### Mean nearest-neighbour distances across crystals that contain bismuth

We calculate the mean nearest-neighbour distances of 15 crystals that contain bismuth with WC, running SIESTA, and collect the results in this table. The calculations do not produce the mean atomic mass. We compute it from the formula.

```
crystal,structure,mean nearest-neighbour distance (Å),mean atomic mass (u)
Sr2TaBiO6,Amm2,2.089,66
NaSn2BiO6,P4/mmm,2.193,57
TaNb3Bi4,Pmm2,2.874,162
InAg4Bi,R3,2.909,126
Bi4Se3,R-3m,2.976,153
Ga2InBiAs2,P3m1,2.586,102
InBi,NiAs type,3.143,162
BiSbTe3,C2,2.981,143
LiGa3In3Bi,P4mm,2.965,96
ScBiO3,R3c,2.122,60
KBiO3,cubic perovskite,2.322,59
InNi4Bi,F-43m,2.614,93
La3TiBi2O9,Cmmm,2.161,68
BiSbAs2O10,P-1,1.817,46
CsRbBi2F8,P2/m,2.402,66
```

The mean nearest-neighbour distance ranges from 1.817 Å for BiSbAs2O10 to 3.143 Å for InBi. The data show a tendency for the mean atomic mass to follow the mean nearest-neighbour distance, so crystals with a larger mean nearest-neighbour distance mostly show a higher mean atomic mass. NaSn2BiO6 and Sr2TaBiO6 run against this tendency: NaSn2BiO6 has the larger mean nearest-neighbour distance (2.193 Å against 2.089 Å), yet its mean atomic mass is lower (57 u against 66 u).